The table below lists the distance to the site's neighbours and maximum gap near the Fermi level of 9 point defects in crystals that contain fluorine, calculated with PBEsol in VASP.

| crystal | crystal structure | defect | mean distance to neighbours (Å) | max. gap near the Fermi level (eV) |
|---|---|---|---|---|
| LiVF3 | R3c | 12.5% Ti | 2.0874 | 0.571 |
| LuSF | R-3m | 25% Zr | 2.6257 | 1.147 |
| NaTlF2 | R-3m | Pb-doped, cell of 28 atoms | 2.4413 | 2.111 |
| CsRbMnF6 | F-43m | Ga-doped, cell of 36 atoms | 1.9135 | 2.237 |
| LaH2F | P6/mmm | 12.5% O | 2.3990 | 2.642 |
| Rb2KAlF6 | Fm-3m | Hg-doped, cell of 40 atoms | 2.5140 | 3.630 |
| PbF2 | R-3m | 12.5% Bi, −3% biaxial strain in the (111) plane | 2.4207 | 4.054 |
| SrClF | P4/nmm | Br-doped, cell of 24 atoms | 3.2881 | 5.570 |
| CaF2 | I4/mmm | 6.25% O, −2% biaxial strain in the (001) plane | 2.3470 | 5.814 |

No clear connection between distance to the site's neighbours and maximum gap near the Fermi level appears in these data.